## Crystals of space group C2/m that contain sulfur: band gaps

This table summarises the band gaps of 8 crystals of space group C2/m that contain sulfur. The values are not measured but were calculated with r2SCAN+rVV10 in VASP 6.6.1. The crystal structures had been relaxed beforehand with PBEsol. The column of mean atomic mass is obtained from the formula of each crystal rather than from the calculations.

```
crystal       mean atomic mass (u)  band gap (eV)
Ba3Nb4Pb3S16                 73.78            1.8
Sr3Nb4Pb3S16                 68.04            1.8
Sc2S3                        37.22            1.2
InAg7S4                      83.18            0.7
SnPb2TeS2                   120.80            0.3
Ti2FeSe2S2                   53.38            0.0
Fe3S4                        42.25            0.0
PbSnS2                       97.51            0.0
```

The band gap and the mean atomic mass show no discernible correlation here.